## Computed lattice parameter a and maximum zone-centre phonon frequency without LO shift across crystals with the zinc-blende structure

Calculated with LAK in VASP 6.6.1, the lattice parameter a and maximum zone-centre phonon frequency without LO shift of 10 crystals with the zinc-blende structure are collected in the table below.

| crystal | a (Å) | max. phonon at Γ, no LO shift (cm⁻¹) |
|---|---|---|
| HgS | 6.047 | 135.27 |
| InSb | 6.705 | 169.92 |
| CdS | 5.973 | 228.89 |
| GaSb | 6.257 | 236.52 |
| ZnS | 5.468 | 271.95 |
| AlSb | 6.267 | 317.22 |
| AlAs | 5.732 | 362.74 |
| AlN | 4.380 | 668.08 |
| BAs | 4.830 | 701.77 |
| SiC | 4.367 | 796.90 |

Of all entries, SiC reaches the highest maximum zone-centre phonon frequency without LO shift (796.90 cm⁻¹) and HgS the lowest (135.27 cm⁻¹). Crystals with a higher maximum zone-centre phonon frequency without LO shift mostly have a smaller lattice parameter a. The tendency fails for AlSb and CdS. Although AlSb has the higher maximum zone-centre phonon frequency without LO shift, 317.22 cm⁻¹ against 228.89 cm⁻¹, its lattice parameter a of 6.267 Å is larger than the 5.973 Å of CdS.